I've put the volume per atom, formation energy and density of 10 crystals of space group P-6m2 into the table below. The figures come from r2SCAN calculations run in the unnamed plane-wave code. Unlike the other values, the mean atomic mass does not depend on the calculations, only on the formula.

```json
[
  {"crystal": "Rb3K3Bi2", "volume per atom (Å³)": 48.687, "mean atomic mass (u)": 99.0, "formation energy (eV/atom)": -0.4884, "density (g/cm³)": 3.375},
  {"crystal": "K2ZnCdAs2", "volume per atom (Å³)": 28.250, "mean atomic mass (u)": 67.6, "formation energy (eV/atom)": -0.5439, "density (g/cm³)": 3.976},
  {"crystal": "Y6MgAg", "volume per atom (Å³)": 29.010, "mean atomic mass (u)": 83.2, "formation energy (eV/atom)": 0.0048, "density (g/cm³)": 4.763},
  {"crystal": "ZnSnO2", "volume per atom (Å³)": 15.180, "mean atomic mass (u)": 54.0, "formation energy (eV/atom)": -0.9117, "density (g/cm³)": 5.910},
  {"crystal": "In2CdSiO6", "volume per atom (Å³)": 12.670, "mean atomic mass (u)": 46.6, "formation energy (eV/atom)": -1.7115, "density (g/cm³)": 6.109},
  {"crystal": "MgCo6Si2Ge4", "volume per atom (Å³)": 12.374, "mean atomic mass (u)": 55.7, "formation energy (eV/atom)": -0.1822, "density (g/cm³)": 7.480},
  {"crystal": "TiMo2N3", "volume per atom (Å³)": 9.868, "mean atomic mass (u)": 47.0, "formation energy (eV/atom)": -0.8919, "density (g/cm³)": 7.903},
  {"crystal": "TaSiC2", "volume per atom (Å³)": 11.790, "mean atomic mass (u)": 58.3, "formation energy (eV/atom)": 0.2483, "density (g/cm³)": 8.206},
  {"crystal": "ZrAlWC", "volume per atom (Å³)": 14.969, "mean atomic mass (u)": 78.5, "formation energy (eV/atom)": -0.3982, "density (g/cm³)": 8.710},
  {"crystal": "Pd3Pt", "volume per atom (Å³)": 15.077, "mean atomic mass (u)": 128.6, "formation energy (eV/atom)": 0.0251, "density (g/cm³)": 14.162}
]
```

If you compare two crystals, the one with the larger volume per atom usually has the lower density. The trend breaks down for Pd3Pt and MgCo6Si2Ge4. Although Pd3Pt has the larger volume per atom of the two (15.077 Å³ and 12.374 Å³), its density is higher than that of MgCo6Si2Ge4 (14.162 g/cm³ and 7.480 g/cm³). Pd3Pt takes up more room per atom than MgCo6Si2Ge4 and yet is denser. That is entirely down to its heavier atoms, with a mean atomic mass of 128.6 u against 55.7 u. ZnSnO2 and Pd3Pt have almost the same volume per atom (15.180 Å³ and 15.077 Å³), but their density differs clearly (5.910 g/cm³ against 14.162 g/cm³). The volume per atom is largest for Rb3K3Bi2, at 48.687 Å³, and smallest for TiMo2N3, at 9.868 Å³.

The calculations don't establish that all of these crystals can be made. Some are purely hypothetical.